## Surface energy and mean nearest-neighbour distance of films with (010) faces

For 15 films with (010) faces, the table gives surface energy and mean nearest-neighbour distance as calculated with LDA in the unnamed plane-wave code.

| crystal | crystal structure | film | surface energy (J/m²) | mean nearest-neighbour distance (Å) |
|---|---|---|---|---|
| CsK4(010) | C2/m | 11.0 Å | 0.12 | 4.376 |
| Mg2CdHg2Te3S2(010) | Cm | 8.7 Å | 0.35 | 2.556 |
| NiAuSn8(010) | C222 | 5.7 Å | 0.43 | 2.649 |
| Cu2SnS3(010) | Cc | 5.6 Å | 0.61 | 2.243 |
| Ga2In3As2P3(010) | Imm2 | 8.1 Å | 0.76 | 2.431 |
| TiNbO4(010) | Cmmm | 13.4 Å | 0.78 | 1.925 |
| Cu2AgSn(010) | P2_1/m | 8.7 Å | 1.04 | 2.584 |
| NiPdSi2(010) | P2_1/m | 5.1 Å | 1.86 | 2.245 |
| Pt2SiGe(010) | Pmc2_1 | 17.9 Å | 2.06 | 2.399 |
| WSiGe(010) | Cmmm | 11.9 Å | 2.17 | 2.564 |
| Al2CoCu(010) | Cmmm | 14.0 Å | 2.24 | 2.384 |
| PdPtSi2(010) | Pmc2_1 | 17.8 Å | 2.38 | 2.387 |
| Ti2CoCu(010) | P2_1/m | 4.5 Å | 2.48 | 2.346 |
| FeCoNi(010) | Imm2 | 8.7 Å | 3.06 | 2.397 |
| Ir5Ru(010) | C2/m | 12.1 Å | 3.62 | 2.608 |

Here, knowing the surface energy of a crystal says little about its mean nearest-neighbour distance. At the top of the range, CsK4(010) reaches a mean nearest-neighbour distance of 4.376 Å. At the bottom stands TiNbO4(010) with 1.925 Å.